Listed are 12 point defects in crystals that contain thorium. For each, maximum atomic spin moment and defect formation energy were calculated with PBEsol, using the unnamed plane-wave code.

```
crystal,crystal structure,defect,max. spin moment of an atom (μB),defect formation energy (eV)
ThSiO4,I4_1/amd,"Th vacancy, cell of 35 atoms",0.4,19.3
ThFe2SiC,Cmcm,"Th vacancy, cell of 29 atoms",0.5,5.4
ThFe2Si2,I4/mmm,"Fe-on-Th antisite, cell of 25 atoms",2.9,4.7
Th2CeO6,Immm,"O vacancy (next to 2 Ce and 2 Th), cell of 35 atoms",0.5,4.5
ThNa2F6,P-62m,"Th-on-Na antisite, cell of 27 atoms",0.5,4.1
ThCl4,I4_1/amd,"Cl vacancy, cell of 29 atoms",0.2,3.6
ThHf2O6,P-31m,"Hf interstitial, cell of 28 atoms",0.3,3.5
ThCr2Si2,I4/mmm,"Cr interstitial, cell of 26 atoms",1.8,3.1
ThRbCuS3,Cmcm,"H interstitial, cell of 37 atoms",0.3,1.7
Th2Co17,R-3m,"Co vacancy (site 4 of 4), cell of 37 atoms",1.6,1.6
Th2Ni17,P6_3/mmc,"Ni vacancy (14-fold site), cell of 37 atoms",0.5,1.1
ThCs2Cl6,P-3m1,"Cl interstitial, cell of 28 atoms",0.3,1.1
```

Mean defect formation energy: 9.1 eV for the 3 crystals that contain oxygen, 2.9 eV for the rest. There is no evident relation between maximum atomic spin moment and defect formation energy among these crystals.

All defects are neutral, and defect energies are given relative to the pure elements as the source and sink of atoms.